This log entry collects the volume per atom, elastic constant C11, shear modulus and transverse speed of sound of 16 crystals that contain arsenic, calculated at the PBEsol level in VASP 6.6.1.

```
crystal                volume per atom (Å³)  C11 (GPa)  shear modulus (GPa)  transverse speed of sound (km/s)
NbAs2 (I4/mmm)                         16.3      270.1                99.65                               3.5
TiIrAs (half-Heusler)                  16.9      251.4                66.35                               2.5
GaBAsP (R3m)                           16.7      202.8                74.27                               4.0
AlIn2AsN2 (I-4m2)                      16.8      165.6                29.03                               2.2
AlBSbAs (R3m)                          20.6      161.6                53.43                               3.4
Al2BSb2As (I-4m2)                      23.2      129.1                40.05                               3.0
Al2InAs2P (I-4m2)                      23.6      128.3                35.74                               3.0
GaAs (Pa-3)                            20.8      123.7                44.02                               2.8
Ga2AsP (I-42d)                         21.3      122.3                48.11                               3.2
AlGa2In2As5 (I-4m2)                    24.9      116.5                34.36                               2.6
Ga4As3P (P-43m)                        22.0      115.5                45.53                               3.0
AlGaIn3As5 (R3m)                       26.0      105.3                30.42                               2.4
Al3BiSbAs (P3m1)                       27.9       94.7                27.89                               2.4
In4SbAs2P (P3m1)                       29.0       85.5                23.54                               2.1
NaAsTeSe (R3m)                         25.2       82.8                22.41                               2.1
TlAs (zinc blende)                     30.4       61.8                19.71                               1.6
```

Crystals with a higher elastic constant C11 tend to have a smaller volume per atom, though not in every case. An exception is Al2BSb2As against GaAs. Its elastic constant C11 is higher (129.1 GPa against 123.7 GPa), yet its volume per atom is larger (23.2 Å³ against 20.8 Å³). A further pair goes against the trend as well. Compared with Ga2AsP, Al2InAs2P has the higher elastic constant C11, 128.3 GPa against 122.3 GPa, but its volume per atom, at 23.6 Å³, is larger than the 21.3 Å³ of Ga2AsP.